Table: formation energy and volume per atom of crystals that contain nickel

Values of formation energy and volume per atom were calculated for 12 crystals that contain nickel using PBE in VASP and are tabulated here. These calculations do not establish that every crystal listed can be made. Some are known only on paper.

| crystal | formation energy (eV/atom) | volume per atom (Å³) |
|---|---|---|
| ZrHfTiNi3Sn3 (Cm) | −0.61 | 18.7 |
| GaNi2Ru (Heusler) | 0.00 | 12.6 |
| Ni3Pt3Si2Ge (P-6) | −0.55 | 13.3 |
| Dy5NiPb3 (P6_3/mcm) | −0.53 | 27.1 |
| Fe4Ni3 (C2/m) | 0.02 | 11.4 |
| AlNi2W (Heusler) | −0.15 | 12.9 |
| TiV2Ni9 (R-3m) | −0.30 | 11.3 |
| SrNi4Sn2 (I4/mcm) | −0.31 | 17.3 |
| Ni3PdSi3Ge (Pm) | −0.44 | 13.3 |
| Mn3Ni20As6 (Fm-3m) | −0.09 | 12.7 |
| DyNiGe3 (Cmmm) | −0.57 | 18.2 |
| ZrNiCu (P-62m) | −0.33 | 15.1 |

The formation energy ranges from −0.61 eV/atom for ZrHfTiNi3Sn3 to 0.02 eV/atom for Fe4Ni3. In general, a higher formation energy goes with a smaller volume per atom in this table. The tendency does not hold for SrNi4Sn2 and Ni3Pt3Si2Ge. Although SrNi4Sn2 has a higher formation energy (−0.31 eV/atom against −0.55 eV/atom), its volume per atom is larger (17.3 Å³ against 13.3 Å³). Likewise, GaNi2Ru has a higher formation energy than TiV2Ni9 (0.00 eV/atom and −0.30 eV/atom), while its volume per atom of 12.6 Å³ is larger than the 11.3 Å³ found for TiV2Ni9. Averaged over the 3 crystals that contain germanium, the formation energy is −0.52 eV/atom. For the rest of the table the mean is −0.26 eV/atom.